Mean nearest-neighbour distance, density and Young's modulus of crystals that contain gold

The table lists the mean nearest-neighbour distance, density and Young's modulus of 7 crystals that contain gold, calculated with RPBE in SIESTA 5.4.2.

| crystal | structure | mean nearest-neighbour distance (Å) | density (g/cm³) | Young's modulus (GPa) |
|---|---|---|---|---|
| AgAu3 | Cu3Au type | 2.988 | 15.37 | 58.33 |
| CoAu | P4/mmm | 2.747 | 13.95 | 100.81 |
| NaAuHg | P-6m2 | 2.978 | 10.22 | 35.46 |
| AgAu | P4/mmm | 2.970 | 13.41 | 67.11 |
| Ba2AgAuBi2 | P-6m2 | 3.211 | 7.79 | 51.14 |
| BaAuBi | P6_3/mmc | 3.203 | 8.56 | 51.91 |
| Ba2AgAuBi2 | P-3m1 | 3.207 | 7.80 | 51.16 |

As a rule, the density is higher where the Young's modulus is higher. The tendency does not hold for Ba2AgAuBi2 (P-3m1) and NaAuHg. Although Ba2AgAuBi2 (P-3m1) has a higher Young's modulus (51.16 GPa against 35.46 GPa), its density is lower than that of NaAuHg (7.80 g/cm³ against 10.22 g/cm³). The lowest Young's modulus belongs to NaAuHg (35.46 GPa), the highest Young's modulus to CoAu (100.81 GPa).